Listed below are the lattice parameter b and lattice parameter c of 14 crystals of space group Cmmm that contain carbon. The numbers come from calculations with HSE06 as the method and the unnamed code as the code. Mean atomic masses were worked out from the formulas and do not depend on the method of calculation.

```
crystal	b (Å)	c (Å)	mean atomic mass (u)
ZrHf3C4	9.31	3.291	84.3
Zr4C3O	9.30	3.289	52.1
Zr3NbC4	9.23	3.269	51.8
Zr3TaC4	9.23	3.267	62.8
Hf4C3O	9.22	3.259	95.7
Zr4CN3	9.18	3.249	52.4
Zr3VC4	9.07	3.226	46.6
Hf4CN3	9.10	3.219	96.0
ZrNb3C4	9.00	3.185	52.2
ZrTa3C4	8.99	3.181	85.3
ZrTi3C4	8.82	3.123	35.4
Ti4C3O	8.57	3.022	30.4
Ti4CN3	8.46	2.987	30.7
V4C3O	8.28	2.941	32.0
```

No crystal here exceeds ZrHf3C4 in lattice parameter b, which reaches 9.31 Å, and none falls below V4C3O, which comes to 8.28 Å. Crystals with a larger lattice parameter c tend to have a larger lattice parameter b as well. The tendency does not hold for Zr3VC4 compared with Hf4CN3. With 3.226 Å its lattice parameter c is larger than the 3.219 Å of Hf4CN3, while its lattice parameter b of 9.07 Å is smaller than 9.10 Å. A mean lattice parameter b of 8.62 Å is found for the 3 crystals that contain titanium, compared with 9.08 Å for all others. For Ti4C3O 8.57 Å, Zr4C3O 9.30 Å, Hf4C3O 9.22 Å, with a single element moving down its group, the lattice parameter b follows no monotonic course.